In this experiment 15 oxygen vacancies in crystals that contain oxygen were calculated with PBE in VASP, and their gap between filled and empty levels and maximum shift of a host atom are set out below.

| crystal | crystal structure | defect | gap between filled and empty levels (eV) | max. shift of a host atom (Å) |
|---|---|---|---|---|
| ZrHf2TiO8 | Cmm2 | O vacancy (site 2 of 4), cell of 23 atoms | 0.040 | 0.1 |
| Al2O3 | C2/m | O vacancy (site 2 of 3), cell of 29 atoms | 3.536 | 0.1 |
| Si2GeO6 | C2 | O vacancy (site 3 of 3), cell of 35 atoms | 4.124 | 0.6 |
| Ti3VO8 | Pm | O vacancy (site 6 of 8), cell of 23 atoms | 0.000 | 0.5 |
| LaYO3 | Cm | O vacancy (site 7 of 9), cell of 29 atoms | 0.413 | 0.2 |
| LaYAl2O6 | R32 | O vacancy (6-fold site), cell of 39 atoms | 1.681 | 0.3 |
| AlIn2Cu3O6 | C2/m | O vacancy (next to 1 Al and 1 Cu), cell of 35 atoms | 1.224 | 0.4 |
| MgO | rock salt | O vacancy, cell of 53 atoms | 2.434 | 0.0 |
| Sc2ZnO4 | R3m | O vacancy (next to 3 Sc), cell of 27 atoms | 0.771 | 0.1 |
| MgZnO2 | Cm | O vacancy (next to 1 Mg and 3 Zn), −2% biaxial strain in the (10-10) plane, cell of 31 atoms | 2.224 | 0.7 |
| TiMoBi2O8 | C2 | O vacancy (site 2 of 4), cell of 23 atoms | 0.000 | 0.7 |
| Li4VSbO6 | C2 | O vacancy (site 2 of 3), cell of 35 atoms | 0.165 | 0.3 |
| LaAlO3 | I4/mcm | O vacancy (site 1 of 2), cell of 39 atoms | 1.275 | 0.1 |
| Mg3Zn2O5 | C2/m | O vacancy (next to 3 Mg and 3 Zn), cell of 29 atoms | 2.344 | 0.3 |
| SnSiO4 | Cmmm | O vacancy (3-fold site), cell of 23 atoms | 2.060 | 0.2 |

The gap between filled and empty levels and the maximum shift of a host atom show no evident connection here. The 3 crystals that contain titanium have a mean gap between filled and empty levels of 0.013 eV, the remainder one of 1.854 eV.